Computed elastic constant C33 and elastic constant C11 of crystals that contain platinum

I calculated elastic constant C33 and elastic constant C11 for 9 crystals that contain platinum with PET-OMat-S, using UPET. The results are collected in the table below. The mean atomic mass is given by the formula and was not part of the calculations.

\begin{tabular}{lrrrr}
\hline
crystal & structure & mean atomic mass (u) & C33 (GPa) & C11 (GPa) \\
\hline
SrPtSn3 & I4mm & 128 & 85.99 & 88 \\
AlCuPt & I4mm & 95 & 215.74 & 137 \\
Ti6PdPt & P4/mmm & 74 & 142.87 & 162 \\
NiPtGe & P6\_3/mmc & 109 & 208.90 & 168 \\
Zn4Ni3Pt & R3 & 79 & 162.18 & 168 \\
PtIr3Si4 & P4mm & 111 & 310.16 & 197 \\
Mn3FePt12 & P4/mmm & 160 & 258.71 & 259 \\
Fe2CoNi2Pt3 & R3m & 109 & 333.56 & 351 \\
TiPt2Mo5 & P-4m2 & 115 & 373.43 & 376 \\
\hline
\end{tabular}

The elastic constant C11 and the elastic constant C33 tend to rise together: a higher elastic constant C11 usually comes with a higher elastic constant C33. Zn4Ni3Pt and AlCuPt are an exception. Zn4Ni3Pt has the higher elastic constant C11 (168 GPa against 137 GPa). Yet its elastic constant C33 is lower, at 162.18 GPa against 215.74 GPa.